The 9 germanium vacancies in crystals that contain germanium in the table come with their defect formation energy, density of states near the Fermi level, maximum shift of a host atom and outward shift of the neighbours. These are r2SCAN results from VASP 6.6.1.

| crystal | crystal structure | defect | defect formation energy (eV) | DOS within 0.4 eV of the Fermi level (states/eV per atom) | max. shift of a host atom (Å) | mean outward shift of neighbours (Å) |
|---|---|---|---|---|---|---|
| Si4GeC3 | Pmm2 | Ge vacancy, cell of 31 atoms | −0.2 | 0.063 | 0.376 | −0.2 |
| WMoSi2Ge2 | P4mm | Ge vacancy (next to 1 Mo, 5 Si and 4 W), cell of 23 atoms | 2.2 | 0.354 | 0.221 | −0.1 |
| GeSn | P-3m1 | Ge vacancy (next to 1 Ge and 3 Sn), cell of 31 atoms | 1.8 | 0.164 | 0.575 | −0.2 |
| Nb2Mo2Si5Ge3 | Amm2 | Ge vacancy (site 3 of 3), cell of 35 atoms | 2.6 | 0.360 | 0.080 | 0.0 |
| Si4Ge2SnC3 | P3m1 | Ge vacancy (3-fold site), cell of 29 atoms | −0.3 | 0.134 | 0.464 | −0.4 |
| Ge | Pm-3m | Ge vacancy, cell of 31 atoms | 0.5 | 0.419 | 0.096 | 0.1 |
| Ca2Pd3Ge | R-3m | Ge vacancy, cell of 23 atoms | 2.7 | 0.361 | 0.075 | 0.0 |
| Ta2W2Si5Ge3 | Pm | Ge vacancy (next to 2 Ge, 3 Si, 2 Ta and 3 W), cell of 23 atoms | 2.2 | 0.358 | 0.132 | 0.0 |
| Si3GeSnC3 | Cm | Ge vacancy, cell of 31 atoms | 1.9 | 0.098 | 0.318 | −0.2 |

A larger outward shift of the neighbours mostly goes with a higher density of states near the Fermi level here. The Ge vacancy in Si4GeC3 and the Ge vacancy in Si4Ge2SnC3 go against this tendency. The Ge vacancy in Si4GeC3 has the larger outward shift of the neighbours (−0.2 Å against −0.4 Å), but its density of states near the Fermi level is lower (0.063 states/eV per atom against 0.134 states/eV per atom). 3 crystals in the table contain carbon. Their mean density of states near the Fermi level is 0.098 states/eV per atom, compared with 0.336 states/eV per atom for the remaining ones. These are neutral defects. Atoms removed or added are exchanged with the pure elements.